# Computed formation energy, mean nearest-neighbour distance and density of selected crystals that contain aluminium

We calculated the formation energy, mean nearest-neighbour distance and density of 13 crystals that contain aluminium with PET-OMAD-S, using UPET 0.3.1. The results are summarized in the table. The column for mean atomic mass needs no calculation, since the formula determines it.

| crystal | formation energy (eV/atom) | mean nearest-neighbour distance (Å) | mean atomic mass (u) | density (g/cm³) |
|---|---|---|---|---|
| Al3W2 (Fmmm) | 0.043 | 2.6777 | 89.7 | 9.79 |
| Al2In3SbP4 (Cm) | -0.258 | 2.4607 | 64.4 | 4.30 |
| Al2Ga3SbN6 (P3m1) | -0.627 | 1.9463 | 39.1 | 5.42 |
| AlTl (Cmmm) | 0.302 | 3.0822 | 115.7 | 8.24 |
| Ti8VAlC3N3 (P3m1) | -1.162 | 2.1789 | 33.7 | 4.96 |
| Al5Ag3 (P4/mmm) | -0.016 | 2.8282 | 57.3 | 5.86 |
| Sc3AlN4 (Pmmm) | -1.833 | 2.1614 | 27.2 | 4.31 |
| AlIn4As3P2 (R3m) | -0.231 | 2.5401 | 77.3 | 4.94 |
| AlGa3Sb4 (P-43m) | -0.120 | 2.6494 | 90.4 | 5.23 |
| Al2B3As5 (R3m) | 0.033 | 2.1472 | 46.1 | 4.47 |
| Al4Bi2SbP (P3m1) | -0.036 | 2.5818 | 84.8 | 5.03 |
| Al3In2Sb2N3 (Cm) | -0.206 | 2.1069 | 59.6 | 5.39 |
| KAlTe2 (I4/mcm) | -0.759 | 2.8494 | 80.3 | 4.29 |

The mean nearest-neighbour distance is largest for AlTl and smallest for Al2Ga3SbN6, with values of 3.0822 Å and 1.9463 Å. In most cases, a crystal whose mean atomic mass is higher also has a larger mean nearest-neighbour distance. One exception is AlIn4As3P2. Its mean atomic mass of 77.3 u is higher than the 57.3 u of Al5Ag3, but its mean nearest-neighbour distance, 2.5401 Å, is smaller than that of Al5Ag3, 2.8282 Å. The same kind of exception appears for AlGa3Sb4 and KAlTe2. Of the two, AlGa3Sb4 has the higher mean atomic mass, 90.4 u against 80.3 u, but its mean nearest-neighbour distance is smaller: 2.6494 Å against 2.8494 Å for KAlTe2. Not all of these crystals have necessarily been made. Calculations like these cannot tell, and some exist only on paper.